Below are the lattice parameter c and mean nearest-neighbour distance of 9 crystals of space group Pnma that contain phosphorus. All values were calculated at the PBEsol level with GPAW 26.7.0.

```
crystal,c (Å),mean nearest-neighbour distance (Å)
FeP,5.733,2.2150
WP,6.225,2.4573
Co2P,6.552,2.1695
TaFeP,6.887,2.3451
NbMnP,7.041,2.3711
Rh2P,7.050,2.2907
ZrRuP,7.283,2.5025
ZrVP,7.827,2.4973
ZrNbP,8.241,2.5832
```

On the whole, the mean nearest-neighbour distance follows the lattice parameter c: where the lattice parameter c is larger, the mean nearest-neighbour distance is usually larger too. One departure from the trend: Rh2P has a larger lattice parameter c than WP (7.050 Å versus 6.225 Å), while its mean nearest-neighbour distance is smaller (2.2907 Å versus 2.4573 Å). The mean nearest-neighbour distance ranges from 2.1695 Å for Co2P to 2.5832 Å for ZrNbP.